## Calculated density of states near the Fermi level and work function of films that contain tin

This table holds calculated values for 12 films that contain tin. It gives their density of states near the Fermi level and work function. r2SCAN in VASP was used. The crystal structures were relaxed beforehand with a different method, PBE.

| crystal | crystal structure | film | DOS within 0.2 eV of the Fermi level (states/eV per atom) | work function (eV) |
|---|---|---|---|---|
| AuSn2(100) | Pbca | 10.6 Å | 0.43 | 4.37 |
| Ni3Sn(100) | Pmmn | 4.3 Å | 1.49 | 4.70 |
| Si5SnC2(010) | Cm | 5.4 Å | 0.41 | 5.07 |
| NaSn2As2(11-20) | R-3m | 8.1 Å | 0.52 | 4.61 |
| SnBi(100) | I-4m2 | 15.5 Å | 0.49 | 4.17 |
| Sc2Ni2Sn(100) | P4/mbm | 10.7 Å | 0.52 | 3.23 |
| AuPdSn2(10-10) | – | 15 Å, Sn at the surface | 0.42 | 4.38 |
| LuAuSn(110) | half-Heusler | 7.1 Å | 0.90 | 4.31 |
| Au3Sn8Pb4(001) | – | 10 Å, Pb at the surface | 0.46 | 3.99 |
| Mn3Sn(0001) | P6_3/mmc | 6.5 Å | 0.85 | 4.22 |
| Ni3Sn4(001) | C2/m | 5.1 Å | 0.69 | 4.43 |
| Si2GeSnC2(100) | I-4m2 | 7.0 Å | 0.23 | 4.60 |

In this table, the density of states near the Fermi level does not follow the work function in any clear way.